Using VASP, the minimum direct gaps of 10 crystals that contain selenium were calculated with SCAN. The results are set out in the table below. The geometries were not relaxed with the method used here but beforehand with r2SCAN. The column for mean atomic mass is included for comparison. It is fixed by the formula rather than obtained from the calculations.

```
crystal,structure,minimum direct gap (eV),mean atomic mass (u)
K5NaSe3,P-62m,1.58,50.60
RbNaSe,half-Heusler,2.34,62.48
LiInSe2,I-42d,2.05,69.93
Zn2CdSe3,Imm2,1.35,80.01
BeCd4Se5,I-4,1.38,85.35
In2Se3,P6_1,1.47,93.31
ZnPbSeS,P6_3mc,1.63,95.90
MgPbSe2,R-3m,1.35,97.36
Ta3VSe10,Amm2,0.47,98.82
Cd3Te2Se,P3m1,0.55,111.90
```

There is a tendency for minimum direct gap and mean atomic mass to run in opposite directions: a larger minimum direct gap generally comes with a lower mean atomic mass. Not every pair fits, however. For ZnPbSeS and Zn2CdSe3 the minimum direct gap is 1.63 eV and 1.35 eV, and the mean atomic mass is 95.90 u and 80.01 u, so the larger minimum direct gap here goes with the higher mean atomic mass. Looking down the column for minimum direct gap, we find the largest value for RbNaSe (2.34 eV) and the smallest for Ta3VSe10 (0.47 eV).